Below are mean nearest-neighbour distance and minimum direct gap of 9 crystals of space group Pm, all computed with rev-vdW-DF2 in VASP 6.6.1.

```
crystal       mean nearest-neighbour distance (Å)  minimum direct gap (eV)
Ge8Te2Se5S                                  2.585                     0.64
Ge3SnAsS2Cl                                 2.502                     0.64
MgSnO2                                      2.020                     1.82
Ge3PbTe4                                    2.842                     0.56
W2SeS3                                      2.436                     1.54
Li2C2SN2O                                   1.451                     4.36
MgGeTe3                                     2.828                     0.33
Sc2Sb2Te3Se3                                2.771                     0.47
Mo4Te7Se                                    2.684                     0.80
```

A larger minimum direct gap tends to go with a smaller mean nearest-neighbour distance. Mo4Te7Se and Ge3SnAsS2Cl break the pattern. The minimum direct gap of Mo4Te7Se is larger (0.80 eV against 0.64 eV), but its mean nearest-neighbour distance is larger (2.684 Å against 2.502 Å). The mean nearest-neighbour distance is largest for Ge3PbTe4, at 2.842 Å, and smallest for Li2C2SN2O, at 1.451 Å.